For this report I calculated the Debye temperature and heat capacity at 300 K of 10 crystals of two elements, using PBE in VASP, and the results are gathered in the table below.

```
crystal	elastic Debye temperature (K)	isobaric heat capacity at 300 K (J/(K·mol of atoms))
PtIr (P4/mmm)	327	25.6
Al2Au (antifluorite)	286	23.6
GaAs (zinc blende)	325	23.5
Al2Pt (antifluorite)	287	23.4
CdO (rock salt)	336	23.3
Al2Cu (antifluorite)	480	23.2
SiGe7 (P-43m)	354	23.0
ScAl3 (Cu3Au type)	602	23.0
HfB (rock salt)	387	20.8
Si3C5 (P-43m)	1275	12.9
```

Crystals whose Debye temperature is higher mostly turn out to have a lower heat capacity at 300 K. PtIr goes against this. Its Debye temperature is higher than that of Al2Pt (327 K against 287 K), yet its heat capacity at 300 K is higher (25.6 J/(K·mol of atoms) against 23.4 J/(K·mol of atoms)).